The volume per atom, density and band gap reported here for 6 crystals that contain magnesium are calculated values. They were obtained with the unnamed code, using HSE12.

\begin{tabular}{lrrrr}
\hline
crystal & structure & volume per atom (Å³) & density (g/cm³) & band gap (eV) \\
\hline
MgTe & rock salt & 26.010 & 4.849 & 1.309 \\
Mg6Te5Se & C2/m & 25.067 & 4.763 & 1.416 \\
Mg3Te2Se & Immm & 24.126 & 4.670 & 1.377 \\
Mg6TeSe5 & C2/m & 21.304 & 4.341 & 2.456 \\
Mg2VO3 & C2/m & 9.449 & 4.322 & 3.471 \\
MgSe & rock salt & 20.349 & 4.214 & 2.971 \\
\hline
\end{tabular}

The density ranges from 4.214 g/cm³ for MgSe to 4.849 g/cm³ for MgTe. In general, a higher density is accompanied by a larger volume per atom. One deviation from the trend is found when Mg2VO3 is compared with MgSe: with a higher density (4.322 g/cm³ against 4.214 g/cm³), Mg2VO3 nevertheless has a volume per atom that is smaller (9.449 Å³ against 20.349 Å³). Density was obtained as the mean atomic mass over the volume per atom. For masses in u and volumes in Å³, the quotient is multiplied by 1.6605 to give g/cm³.